Formation energy, volume per atom and net spin moment per atom for a set of crystals of three elements

The formation energy, volume per atom and net spin moment per atom of 9 crystals of three elements were obtained from PBE calculations run in VASP, and the results are tabulated here. The mean atomic mass was taken from the formula and was not calculated.

| crystal | formation energy (eV/atom) | volume per atom (Å³) | net moment per atom (μB) | mean atomic mass (u) |
|---|---|---|---|---|
| TiMn2B6 (R-3m) | -0.51 | 8.0 | 0.41 | 24.73 |
| Zr2Fe3Ni (P6_3/mmc) | -0.30 | 14.2 | 0.02 | 68.11 |
| Ta2GaCo3 (P6_3/mmc) | -0.28 | 13.2 | 0.00 | 101.40 |
| BaCo6As4 (P-6m2) | -0.22 | 14.2 | 0.01 | 71.87 |
| Ti2V3Ga3 (P6_3/mcm) | -0.15 | 15.2 | 0.11 | 57.22 |
| Mn5Au4Si6 (Immm) | -0.01 | 14.7 | 0.10 | 82.07 |
| MnAl4Ru15 (P4/mmm) | 0.01 | 13.8 | 0.06 | 83.95 |
| Ti2Co3Ag (R-3m) | 0.01 | 13.9 | 0.38 | 63.40 |
| Fe2CoNi (Imm2) | 0.05 | 11.3 | 1.81 | 57.33 |

The largest net spin moment per atom in the table, 1.81 μB, was found for Fe2CoNi. The smallest, 0.00 μB, was found for Ta2GaCo3. Crystals with a larger net spin moment per atom mostly had a lower mean atomic mass.

The tendency did not hold for Mn5Au4Si6 and Zr2Fe3Ni. Mn5Au4Si6 had a net spin moment per atom of 0.10 μB and a mean atomic mass of 82.07 u, while Zr2Fe3Ni had 0.02 μB and 68.11 u, so the larger net spin moment per atom came with the higher mean atomic mass. Another exception concerned MnAl4Ru15 and BaCo6As4. Although MnAl4Ru15 had the larger net spin moment per atom, at 0.06 μB against 0.01 μB, its mean atomic mass was higher, at 83.95 u against 71.87 u for BaCo6As4.